**Properties of iron-doped crystals that contain nickel: density of states near the Fermi level, distance to the site's neighbours, substitution energy and change in volume per atom**

For each of 10 iron-doped crystals that contain nickel, the table records the density of states near the Fermi level, distance to the site's neighbours, substitution energy and change in volume per atom as calculated with PBE in VASP.

```
crystal     crystal structure                                                                defect  DOS within 0.4 eV of the Fermi level (states/eV per atom)  mean distance to neighbours (Å)  substitution energy (eV)  change in volume (%)
Zr2Ni                  I4/mcm                                            Fe-doped, cell of 24 atoms                                                        1.2                            2.718                       0.6                 0.032
NiMoSi           half-Heusler                                            Fe-doped, cell of 24 atoms                                                        1.2                            2.394                      -1.0                -0.964
AlNiCuRu                F-43m                                            Fe-doped, cell of 32 atoms                                                        0.9                            2.551                      -0.3                 0.169
Co2NiSiGe               P-6m2  Fe-doped, +1.5% biaxial strain in the (0001) plane, cell of 30 atoms                                                        0.9                            2.446                       0.3                -0.755
NiPd2RuGe2              P-4m2                                            Fe-doped, cell of 24 atoms                                                        0.7                            2.493                      -0.2                -0.930
AlNi                   P4/mmm     Fe-doped, −1% biaxial strain in the (001) plane, cell of 32 atoms                                                        0.5                            2.488                       0.6                -0.123
LaNiBN                 P4/nmm                                            Fe-doped, cell of 32 atoms                                                        0.4                            2.082                       0.2                -0.212
Co3NiSi8                 Fmmm                                            Fe-doped, cell of 24 atoms                                                        0.3                            2.314                       0.5                 0.179
Co3Ni2Si10               Immm                                            Fe-doped, cell of 30 atoms                                                        0.3                            2.315                       0.5                 0.209
CoNi3Si8               P4/mmm                                            Fe-doped, cell of 48 atoms                                                        0.2                            2.313                      -0.7                -0.640
```

The distance to the site's neighbours is largest for Fe-doped Zr2Ni and smallest for Fe-doped LaNiBN, the two values being 2.718 Å and 2.082 Å. On the whole, the distance to the site's neighbours is larger where the density of states near the Fermi level is higher. Compared with Fe-doped NiPd2RuGe2, Fe-doped NiMoSi has the higher density of states near the Fermi level (1.2 states/eV per atom against 0.7 states/eV per atom) and yet the smaller distance to the site's neighbours (2.394 Å against 2.493 Å). The defects considered carry no charge, and their energies assume atoms are exchanged with the pure elements.